Calculated band gap and formation energy of crystals of space group Pnma that contain oxygen

The following table gives the calculated band gap and formation energy for each of 10 crystals of space group Pnma that contain oxygen. All values were obtained with PBEsol in GPAW 26.7.0.

| crystal | band gap (eV) | formation energy (eV/atom) |
|---|---|---|
| YTa3O9 | 2.757 | -3.0799 |
| La2Se2O | 1.613 | -2.5737 |
| SnPbO3 | 1.538 | -1.4705 |
| CdTiO3 | 2.198 | -2.2973 |
| TiFeO3 | 0.000 | -2.1500 |
| Zr2N2O | 0.000 | -2.2185 |
| LaTa3O9 | 2.776 | -3.0826 |
| LuTa3O9 | 2.727 | -3.0403 |
| LaScO3 | 3.947 | -3.6073 |
| ScTa3O9 | 2.675 | -2.9876 |

The series ScTa3O9 2.675 eV, YTa3O9 2.757 eV, LaTa3O9 2.776 eV differs only in one element, taken from successive rows of the same group. Along it, the band gap increases throughout. A higher formation energy is generally accompanied by a smaller band gap in this table. Consider, as a counterexample, SnPbO3 and Zr2N2O. The formation energy is -1.4705 eV/atom for SnPbO3 and -2.2185 eV/atom for Zr2N2O, whereas the band gap is 1.538 eV and 0.000 eV, so the band gap of SnPbO3 is larger despite its higher formation energy. The mean band gap is 2.734 eV among the 4 crystals that contain tantalum and 1.549 eV among the rest.